### Calculated maximum atomic spin moment, density of states near the Fermi level and change in volume per atom of manganese-doped crystals that contain carbon

This table collects calculated maximum atomic spin moment, density of states near the Fermi level and change in volume per atom for 10 manganese-doped crystals that contain carbon, obtained with PBE as implemented in VASP.

| crystal | crystal structure | defect | max. spin moment of an atom (μB) | DOS within 0.4 eV of the Fermi level (states/eV per atom) | change in volume (%) |
|---|---|---|---|---|---|
| Hf2TiC3 | P-3m1 | Mn-doped, cell of 24 atoms | 2.489 | 0.17 | −1.038 |
| Hf2Ti2C3N | R-3m | Mn-doped, cell of 32 atoms | 2.174 | 0.18 | −0.909 |
| ZrTaC2 | P4/mmm | Mn-doped, cell of 32 atoms | 3.017 | 0.30 | −0.380 |
| ZrTi2VC4 | Pmmm | Mn-doped, cell of 32 atoms | 2.303 | 0.30 | −0.108 |
| ZrTa4C5 | R-3m | Mn-doped, cell of 40 atoms | 2.659 | 0.32 | −1.270 |
| TiTaNbC3 | P3m1 | Mn-doped, cell of 24 atoms | 2.145 | 0.37 | −1.000 |
| TiTa3C4 | Pm-3m | Mn-doped, cell of 32 atoms | 2.629 | 0.37 | −0.387 |
| TiNbCN | R3m | Mn-doped, cell of 28 atoms | 1.778 | 0.41 | −0.445 |
| TiNb2CN2 | P-3m1 | Mn-doped, cell of 24 atoms | 3.816 | 0.42 | 0.441 |
| ZrWC | P3m1 | Mn-doped, cell of 27 atoms | 2.633 | 0.51 | −2.155 |

For change in volume per atom, the extremes are Mn-doped TiNb2CN2 with 0.441 % and Mn-doped ZrWC with −2.155 %. Between change in volume per atom and maximum atomic spin moment, the table shows no evident trend. Averaged over the 7 crystals that contain titanium, the change in volume per atom is −0.492 %, compared with −1.268 % for the rest.